For this exercise we computed the band gaps of 12 crystals of space group Im-3m with HSE06@PBE, using GPAW, and collected the results in the following table. The crystal structures used here had been relaxed beforehand with PBEsol. The column with the mean atomic mass is derived from the formula and does not come from the calculations.

<table>
<tr><th>crystal</th><th>band gap (eV)</th><th>mean atomic mass (u)</th></tr>
<tr><td>AlGa3F12</td><td>6.867</td><td>29</td></tr>
<tr><td>Cs3RbCl4</td><td>6.426</td><td>78</td></tr>
<tr><td>Cs4BrCl3</td><td>6.330</td><td>90</td></tr>
<tr><td>Cs4Br3Cl</td><td>5.882</td><td>101</td></tr>
<tr><td>Rb4Br3Cl</td><td>5.501</td><td>77</td></tr>
<tr><td>Cs3RbBr4</td><td>5.462</td><td>100</td></tr>
<tr><td>K4Br3Cl</td><td>5.443</td><td>54</td></tr>
<tr><td>Cs4IBr3</td><td>5.272</td><td>112</td></tr>
<tr><td>La3YAl4O12</td><td>5.058</td><td>40</td></tr>
<tr><td>LaY3Al4O12</td><td>4.825</td><td>35</td></tr>
<tr><td>Cs3RbI4</td><td>4.517</td><td>124</td></tr>
<tr><td>Cs4Sn3PbF12</td><td>2.476</td><td>66</td></tr>
</table>

If you compare the band gap with the mean atomic mass, you will not find a consistent pattern in this table. The band gap ranges from 2.476 eV for Cs4Sn3PbF12 up to 6.867 eV for AlGa3F12.